This table covers 10 point defects in crystals that contain gallium. Listed are substitution energy and maximum gap near the Fermi level, calculated at the r2SCAN level with the unnamed plane-wave code.

```
crystal      crystal structure                      defect  substitution energy (eV)  max. gap near the Fermi level (eV)
Al2Ga4SbAs5                 Pm  Bi-doped, cell of 48 atoms                      0.72                               0.487
Al5GaAs3P3                P3m1  Pb-doped, cell of 48 atoms                      2.74                               0.761
GaP                   wurtzite  Ti-doped, cell of 36 atoms                      0.44                               0.809
AlGa3P4                  P-43m  Ni-doped, cell of 32 atoms                      1.88                               1.080
ZnGa2S4                  P-42m   P-doped, cell of 28 atoms                      2.02                               1.123
InGaZnO4                   R3m  Ir-doped, cell of 49 atoms                      3.17                               1.303
AlGa2AsP2                 P3m1   C-doped, cell of 24 atoms                      2.53                               1.475
Ga3InO6                     Cm   N-doped, cell of 30 atoms                      4.47                               2.228
YGaO3                   P6_3cm   S-doped, cell of 30 atoms                      3.54                               3.152
Mg2Al3GaO8                R-3m  Ge-doped, cell of 28 atoms                      6.51                               3.533
```

In most pairs of crystals, the one with the higher substitution energy also has the larger maximum gap near the Fermi level. An exception: Pb-doped Al5GaAs3P3 has a substitution energy of 2.74 eV against 1.88 eV for Ni-doped AlGa3P4, so the higher value, but a maximum gap near the Fermi level of 0.761 eV against 1.080 eV, which is smaller. At the top of the maximum gap near the Fermi level range is Ge-doped Mg2Al3GaO8 with 3.533 eV. At the bottom is Bi-doped Al2Ga4SbAs5 with 0.487 eV. Of the crystals, 4 contain oxygen. Their maximum gap near the Fermi level averages 2.554 eV, against 0.956 eV for the remainder.

Energies are for neutral defects, referenced to the pure elements as the source and sink of atoms.